Here we compare 11 crystals of space group P1. For each one the table gives the shear modulus and volume per atom. The values come from PET-OMat-S calculations in UPET.

```
crystal         shear modulus (GPa)  volume per atom (Å³)
Zn3Cd2HgS6                       23                 23.10
Si3Ge5SnPb                       37                 25.20
SiGe2Pb                          26                 27.12
Co2NiPdSi4                       65                 11.86
AlGaIn2Se4S2                     19                 22.93
Ag2Au3Pt5                        36                 16.62
MgZnCd2TeS3                      19                 26.05
Al5Ga4In3As12                    34                 25.03
Ta3Nb3P2N4                      125                 12.84
MgZn3Si4N8                      115                 10.64
Sc2Al6Ga3InP12                   31                 22.21
```

The shear modulus and the volume per atom tend to move in opposite directions. A higher shear modulus usually goes with a smaller volume per atom. An exception is Si3Ge5SnPb against AlGaIn2Se4S2. Its shear modulus is higher (37 GPa against 19 GPa), yet its volume per atom is larger (25.20 Å³ against 22.93 Å³). Group the crystals. Those that contain sulfur (3 of them) average 20 GPa in shear modulus. The remaining ones average 59 GPa.